Each row gives electron affinity, surface energy and band gap for one of 17 films that contain tellurium. The values come from PBEsol calculations in Quantum ESPRESSO.

| crystal | crystal structure | film | electron affinity (eV) | surface energy (J/m²) | band gap (eV) |
|---|---|---|---|---|---|
| ScZn2Te3H(11-20) | P-6m2 | 3.9 Å | 4.87 | 0.18 | 0.70 |
| CdAg2SiTe4(100) | I-42m | 12.5 Å | 4.61 | 0.45 | 0.81 |
| InAuTe2(11-20) | P3m1 | 6.8 Å | 4.46 | 0.19 | 0.61 |
| Cd2Hg2Te3Se(11-20) | P3m1 | 11.3 Å | 4.42 | 0.17 | 0.80 |
| Pb4TeSeS2(100) | C2/m | 14.0 Å | 4.29 | 0.49 | 1.08 |
| Cd2TeSe(100) | P4/nmm | 4.2 Å | 4.14 | 0.34 | 0.51 |
| PdTeSe(11-20) | P3m1 | 3.9 Å | 4.13 | 0.60 | 0.00 |
| CdHg4Te5(11-20) | R3m | 6.9 Å | 4.11 | 0.21 | 0.84 |
| Cd3TeSe2(11-20) | P3m1 | 6.6 Å | 4.06 | 0.32 | 1.42 |
| Zn5Te4Se(100) | I-4 | 14.2 Å | 4.04 | 0.63 | 1.22 |
| MgZn2Te2Se(010) | Imm2 | 8.6 Å | 3.88 | 0.38 | 1.50 |
| Pb5Te4Se(110) | I4/mmm | 9.6 Å | 3.86 | 0.22 | 0.65 |
| ZnCdTe2(11-20) | R3m | 8.9 Å | 3.63 | 0.26 | 1.62 |
| CdPb3Te4(100) | C2/m | 21.9 Å | 3.62 | 0.43 | 0.57 |
| ZnTe(110) | zinc blende | 8.6 Å | 3.32 | 0.33 | 1.86 |
| Pb4TeSe2S(100) | I4/mmm | 6.2 Å | 3.28 | 0.17 | 1.00 |
| CsInTe3(010) | P2_1/c | 13.3 Å | 3.09 | 0.10 | 1.16 |

For these crystals, the electron affinity and the surface energy appear unrelated. The highest surface energy is found for Zn5Te4Se(100), with 0.63 J/m². The lowest is found for CsInTe3(010), with 0.10 J/m².